### Worked example: density of states near the Fermi level and formation energy of crystals that contain gallium

Here we look at 18 crystals that contain gallium. Their density of states near the Fermi level and formation energy were calculated with PBEsol, using GPAW 26.7.0, and are collected in the table. The mean atomic mass is taken from the formula, not computed in the calculations.

```
crystal        structure  DOS within 0.2 eV of the Fermi level (states/eV per atom)  formation energy (eV/atom)  mean atomic mass (u)
GaCuC       half-Heusler                                                       0.04                       0.754                    48
GaSb                R-3m                                                       0.51                       0.142                    96
ZnGa3         Cu3Au type                                                       0.33                       0.029                    69
GaInBiSb             R3m                                                       0.10                      −0.002                   129
GaFe2Sb           Pmn2_1                                                       0.63                      −0.007                    76
GaAu6Sb             Pmm2                                                       0.32                      −0.034                   172
Mg4GaBi             R-3m                                                       0.18                      −0.157                    63
Ta2Ga3              P4/m                                                       0.48                      −0.183                   114
GaAgSe2             P3m1                                                       0.22                      −0.282                    84
Zn3Ga2Pt3           Pmm2                                                       0.33                      −0.397                   115
Hf2Ga3Au3           Amm2                                                       0.51                      −0.427                   145
LuGa5Co           P4/mmm                                                       0.29                      −0.491                    83
GaInPt      half-Heusler                                                       0.38                      −0.496                   127
HfTiGa2As2            C2                                                       0.32                      −0.596                    86
Ga2PtRh           P4/mmm                                                       0.45                      −0.617                   109
Ga2SbF              R-3m                                                       0.20                      −0.642                    70
Al2GaPt2            P3m1                                                       0.17                      −0.861                   103
LaGaAs             I-4m2                                                       0.29                      −0.876                    95
```

Of the crystals in the table, GaCuC has the highest formation energy, 0.754 eV/atom, and LaGaAs the lowest, −0.876 eV/atom. For this set, the mean atomic mass and the formation energy appear to be unrelated. The mean atomic mass is 96 u for GaSb and 95 u for LaGaAs, nearly the same. The formation energy, however, is 0.142 eV/atom for the first and −0.876 eV/atom for the second.